# Comparing crystals of space group R-3m by Fermi velocity and density

Using PBE+D3 in CP2K, we calculated the Fermi velocity and density of 8 crystals of space group R-3m, and the results are collected in the table below. The figure for mean atomic mass is no product of the calculations: the formula fixes it.

| crystal | mean atomic mass (u) | mean Fermi velocity (×10⁵ m/s) | density (g/cm³) |
|---|---|---|---|
| Lu2BiSb | 170.2 | 7.4 | 9.813 |
| Lu2BiAs | 158.5 | 6.9 | 10.128 |
| Lu2BiP | 147.5 | 5.8 | 9.947 |
| Ag2TeSe | 105.6 | 7.7 | 7.898 |
| Zn | 65.4 | 14.5 | 7.276 |
| ZnAl | 46.2 | 14.7 | 5.048 |
| LiCu | 35.2 | 8.9 | 4.970 |
| Mg | 24.3 | 11.7 | 1.770 |

Of all the crystals here, Lu2BiAs has the highest density, at 10.128 g/cm³, and Mg the lowest density, at 1.770 g/cm³. On the whole, crystals with a higher density also have a higher mean atomic mass, though the rule is not strict. The comparison of Lu2BiAs with Lu2BiSb goes against the trend. With 10.128 g/cm³ to 9.813 g/cm³, Lu2BiAs has the higher density, but with 158.5 u to 170.2 u, its mean atomic mass is the lower of the two. Because density is the mean atomic mass divided by the volume per atom, a looser packing can cancel out heavier atoms. That is what happens with Lu2BiSb: its volume per atom is 28.795 Å³, against 25.981 Å³ for Lu2BiAs, so it is the less dense crystal.